# Calculated refractive indices at 589 nm with excitons of crystals that contain magnesium

For 19 crystals that contain magnesium, this entry gives refractive indices at 589 nm with excitons as obtained from G0W0+BSE calculations in VASP 6.6.1. The geometries used here come from an earlier relaxation with r2SCAN. Only the formula is needed for the mean atomic mass, which is therefore not a result of the calculations. Some of these crystals exist only on paper, and calculations like these do not tell whether all of them can be made.

| crystal | mean atomic mass (u) | refractive index at 589 nm, with excitons |
|---|---|---|
| MgS (P4_2/mnm) | 28 | 2.03 |
| Mg2TaAlO6 (Fm-3m) | 35 | 2.13 |
| Mg2Al3GaO8 (R-3m) | 23 | 1.76 |
| Mg2AlGa3O8 (R-3m) | 29 | 1.86 |
| Mg5CdTe6 (P31m) | 83 | 2.72 |
| MgAlGaO4 (Imma) | 26 | 1.81 |
| MgO (CsCl type) | 20 | 1.92 |
| MgCN2 (R-3m) | 16 | 1.81 |
| MgZnO2 (P4/nmm) | 30 | 1.91 |
| MgGa2O4 (R3m) | 33 | 1.90 |
| MgMoO4 (I4_1/a) | 31 | 2.13 |
| MgO (R-3m) | 20 | 1.69 |
| MgAl2O4 (spinel) | 20 | 1.71 |
| MgTe (zinc blende) | 76 | 2.47 |
| MgZnO2 (P4/mmm) | 30 | 1.93 |
| MgAl2O4 (R3m) | 20 | 1.71 |
| MgTe (P4_2/mnm) | 76 | 2.39 |
| MgGa2O4 (spinel) | 33 | 1.90 |
| MgF2 (rutile) | 21 | 1.38 |

The refractive index at 589 nm with excitons ranges from 1.38 for MgF2 to 2.72 for Mg5CdTe6. In most cases, a crystal whose mean atomic mass is higher also has a higher refractive index at 589 nm with excitons. Compared with MgCN2, MgF2 has a higher mean atomic mass, 21 u against 16 u. Even so, its refractive index at 589 nm with excitons of 1.38 is lower than that of MgCN2, 1.81.